**Calculated density and longitudinal speed of sound of crystals of space group P-6m2 that contain oxygen**

Using MACE 0.3.16 with MACE-MPA-0, I calculated the density and longitudinal speed of sound of 11 crystals of space group P-6m2 that contain oxygen, and these are the values.

| crystal | density (g/cm³) | longitudinal speed of sound (km/s) |
|---|---|---|
| LiScO2 | 2.96 | 7.5 |
| YSc2AlO6 | 3.96 | 7.2 |
| LaYSc2O6 | 4.72 | 6.9 |
| Al2InCuO4 | 5.38 | 6.7 |
| MnAlIn2O6 | 5.77 | 6.7 |
| AlGaIn2O6 | 6.03 | 6.7 |
| ScAlCu2O4 | 4.66 | 6.6 |
| Ga2CuAgO4 | 6.48 | 5.6 |
| GaInCu2O4 | 6.02 | 5.6 |
| La2FeBiO6 | 6.45 | 5.2 |
| In2CO | 6.82 | 4.5 |

The density ranges from 2.96 g/cm³ for LiScO2 to 6.82 g/cm³ for In2CO. Crystals with a higher density mostly have a lower longitudinal speed of sound. This does not hold for Al2InCuO4 and ScAlCu2O4. With 5.38 g/cm³ against 4.66 g/cm³, Al2InCuO4 has the higher density, yet its longitudinal speed of sound is higher: 6.7 km/s against 6.6 km/s. For the 4 crystals that contain scandium, the density averages 4.08 g/cm³, while the others average 6.14 g/cm³.